## Calculated densities for crystals of two elements

The densities shown here for 15 crystals of two elements were obtained by calculation, with vdW-DF-cx as the method and SIESTA 5.4.2 as the program. The mean atomic mass is not a calculated result. It follows directly from the formula.

| crystal | structure | mean atomic mass (u) | density (g/cm³) |
|---|---|---|---|
| KF | rock salt | 29.0 | 2.5 |
| LiCl | rock salt | 21.2 | 2.1 |
| KI | rock salt | 83.0 | 3.1 |
| TlS | rock salt | 118.2 | 8.1 |
| HgSe | zinc blende | 139.8 | 7.7 |
| BaC2 | R-3m | 53.8 | 4.7 |
| FeI2 | CdI2 type | 103.2 | 5.7 |
| TaS2 | P6_3/mmc | 81.7 | 7.4 |
| CaF2 | fluorite | 26.0 | 3.2 |
| CsH | rock salt | 67.0 | 3.4 |
| HgTe | zinc blende | 164.1 | 7.7 |
| K2Se | antifluorite | 52.4 | 2.3 |
| KCl | rock salt | 37.3 | 2.0 |
| SbAs | R3m | 98.3 | 6.2 |
| BeTe | zinc blende | 68.3 | 5.0 |

The highest density in the table belongs to TlS, at 8.1 g/cm³, and the lowest to KCl, at 2.0 g/cm³. If we compare the mean atomic mass with the density, we find that the two rise together for the most part.

KI does not fit this tendency: its mean atomic mass is higher than that of BaC2 (83.0 u against 53.8 u), yet its density is lower (3.1 g/cm³ against 4.7 g/cm³). That KI is less dense than BaC2 despite its heavier atoms follows from the room they take up. The volume per atom is 44.09 Å³ for KI and 18.96 Å³ for BaC2, and since density is mean atomic mass divided by volume per atom, this accounts for the difference. By mean atomic mass alone, KI (83.0 u) and TaS2 (81.7 u) are hard to tell apart. Their densities, 3.1 g/cm³ and 7.4 g/cm³, are clearly different. The mean density is 2.5 g/cm³ for the 4 crystals that contain potassium and 5.6 g/cm³ for all the others.